### Survey of volume per atom, formation energy and shear modulus across crystals that contain gallium

The volume per atom, formation energy and shear modulus tabulated here were calculated for 9 crystals that contain gallium. The calculations used PBE and were run in the unnamed code. Whether every one of these crystals can actually be made is not something these calculations show. Some are known only on paper.

| crystal | structure | volume per atom (Å³) | formation energy (eV/atom) | shear modulus (GPa) |
|---|---|---|---|---|
| Y2AlGa2InN6 | P1 | 14.1 | -0.81 | 55.2 |
| AlGa3SbAs2P | Cm | 24.4 | -0.31 | 38.5 |
| GaInCdO4 | Imma | 13.1 | -1.51 | 49.6 |
| GaIn3Cd2O8 | R-3m | 13.8 | -1.47 | 46.8 |
| ScGaInN3 | C2/m | 11.5 | -0.45 | 90.5 |
| Sc3Ga2InN6 | C2/m | 11.3 | -0.80 | 120.6 |
| GaInS3 | P6_3/mmc | 21.8 | -0.48 | 26.1 |
| YGaO3 | R32 | 12.4 | -2.55 | 58.5 |
| GaInSe3 | P6_3/mmc | 25.9 | -0.38 | 16.1 |

The shear modulus ranges from 16.1 GPa for GaInSe3 up to 120.6 GPa for Sc3Ga2InN6. The volume per atom and the shear modulus broadly move in opposite directions: entries whose volume per atom is larger mostly have a shear modulus that is lower. An exception is Y2AlGa2InN6 compared with GaInCdO4: although the volume per atom of Y2AlGa2InN6 is larger (14.1 Å³ against 13.1 Å³), its shear modulus is higher (55.2 GPa against 49.6 GPa).